### Computed density and mean nearest-neighbour distance of crystals that contain hafnium

For 10 crystals that contain hafnium, the table reports the density and mean nearest-neighbour distance. These are calculated values: Quantum ESPRESSO 7.5 was used with PW91 throughout. Please keep in mind that the mean atomic mass follows from the formula alone and did not come out of the calculations.

| crystal | structure | density (g/cm³) | mean nearest-neighbour distance (Å) | mean atomic mass (u) |
|---|---|---|---|---|
| HfO2 | P4_2/nmc | 10.347 | 2.061 | 70.16 |
| ZrHfO4 | P-4m2 | 8.114 | 2.073 | 55.62 |
| HfO2 | P2_1/c | 9.970 | 2.078 | 70.16 |
| HfC | zinc blende | 9.769 | 2.191 | 95.25 |
| HfC | P6_3mc | 10.635 | 2.208 | 95.25 |
| ZrHfNbN3 | P3m1 | 9.679 | 2.243 | 67.44 |
| HfN | rock salt | 13.643 | 2.271 | 96.25 |
| ZrHfN2 | P4/mmm | 10.370 | 2.283 | 74.43 |
| Hf4C3N | Pm-3m | 12.829 | 2.312 | 95.50 |
| HfC | rock salt | 12.562 | 2.326 | 95.25 |

Looking at the mean nearest-neighbour distance and the density side by side, the two tend to rise together. Not every pair follows the trend. ZrHfNbN3, whose mean nearest-neighbour distance is larger than that of HfO2 (P4_2/nmc) (2.243 Å versus 2.061 Å), has a density of 9.679 g/cm³, which is lower than the 10.347 g/cm³ found for HfO2 (P4_2/nmc). HfC (rock salt) has the largest mean nearest-neighbour distance in this set, 2.326 Å, while HfO2 (P4_2/nmc) has the smallest, 2.061 Å.

PW91 usually gives volumes slightly larger than measured, and so densities slightly too low.